## Results for crystals of space group Pm-3n: lattice parameter a and formation energy

The following table gives 12 crystals of space group Pm-3n together with their lattice parameter a and formation energy, as obtained from MACE-MPA-0 calculations run in MACE. The column with the mean atomic mass follows from the formula alone, not from the calculations.

| crystal | a (Å) | formation energy (eV/atom) | mean atomic mass (u) |
|---|---|---|---|
| CaPt3O4 | 5.85 | -1.192 | 86.2 |
| SrPt3O4 | 5.92 | -1.149 | 92.1 |
| Ta3Pt | 5.15 | -0.447 | 184.5 |
| Nb3Pt | 5.19 | -0.431 | 118.4 |
| V3Pt | 4.81 | -0.430 | 87.0 |
| Ti3Sn | 5.23 | -0.308 | 65.6 |
| Nb3Ga | 5.17 | -0.206 | 87.1 |
| V3Sb | 4.95 | -0.165 | 68.6 |
| Mo3Sn | 5.10 | 0.044 | 101.6 |
| RuW3 | 4.94 | 0.067 | 163.1 |
| NbMo3 | 5.14 | 0.164 | 95.2 |
| Re3Si | 4.84 | 0.257 | 146.7 |

A larger lattice parameter a and a lower formation energy tend to go together in these crystals, even if not every crystal fits the pattern. Look at NbMo3 and V3Pt to see that the rule is not strict: NbMo3 has a larger lattice parameter a (5.14 Å against 4.81 Å), but a higher formation energy (0.164 eV/atom against -0.430 eV/atom). Comparing Ti3Sn with Ta3Pt gives another counterexample. The lattice parameter a of Ti3Sn, at 5.23 Å, is larger than the 5.15 Å of Ta3Pt, whereas its formation energy, at -0.308 eV/atom, is higher than the -0.447 eV/atom found for Ta3Pt. If we separate out the 5 crystals that contain platinum, their lattice parameter a averages 5.38 Å, against 5.05 Å for the others. The series V3Pt 4.81 Å, Nb3Pt 5.19 Å, Ta3Pt 5.15 Å shows no steady group trend: as the element that changes moves down its group, the lattice parameter a goes up at some steps and down at others.